**Films with (110) faces: ionisation energy, electron affinity and band gap**

For 15 films with (110) faces, the ionisation energy, electron affinity and band gap were calculated with HSE06@PBE. The calculations were run in GPAW 26.7.0, and the results are collected in the table. All structures had been relaxed beforehand, with r2SCAN.

```
crystal       crystal structure             film  ionisation energy (eV)  electron affinity (eV)  band gap (eV)
PbS(110)              rock salt           12.5 Å                   4.925                     3.2           1.70
Si3Ge(110)                 Cmcm  6.3 Å, H-capped                   5.146                     3.1           2.01
GaAs(110)           zinc blende           12.1 Å                   5.268                     3.7           1.53
ZnTe(110)           zinc blende           17.5 Å                   5.630                     3.3           2.35
GaP(110)            zinc blende            9.7 Å                   5.764                     4.1           1.65
Li2Se(110)         antifluorite           17.0 Å                   5.806                     1.9           3.94
MgSnAs2(110)              I-42d            4.3 Å                   5.840                     3.9           1.94
Li2S(110)          antifluorite           16.1 Å                   6.123                     1.6           4.47
AlN(110)            zinc blende            6.2 Å                   6.639                     2.9           3.78
InAgS2(110)               I-42d            8.4 Å                   6.662                     4.4           2.25
TaRhO4(110)              I4_1md            4.7 Å                   8.279                     5.6           2.71
ZrSiO4(110)            I4_1/amd            4.7 Å                   9.003                     3.1           5.91
SnO2(110)                rutile            6.8 Å                   9.114                     6.4           2.72
BSbO4(110)             I4_1/amd            6.7 Å                   9.442                     6.2           3.29
SiO2(110)                rutile            5.9 Å                   9.471                     3.2           6.25
```

Crystals with a higher ionisation energy tend to have a larger band gap as well. InAgS2(110) and Li2Se(110) go against this. Although the ionisation energy of InAgS2(110) (6.662 eV) is higher than that of Li2Se(110) (5.806 eV), a smaller band gap is obtained for InAgS2(110): 2.25 eV against 3.94 eV.

The tendency is also broken by SnO2(110) and Li2S(110). With 9.114 eV, the ionisation energy of SnO2(110) is higher than the 6.123 eV of Li2S(110), whereas its band gap of 2.72 eV is smaller than the 4.47 eV of Li2S(110). The band gap of SiO2(110), 6.25 eV, is the largest value in the table. At the other end, 1.53 eV is obtained for GaAs(110). Although the ionisation energy is nearly the same for GaP(110) (5.764 eV) and Li2Se(110) (5.806 eV), their band gap is not: 1.65 eV for GaP(110), 3.94 eV for Li2Se(110).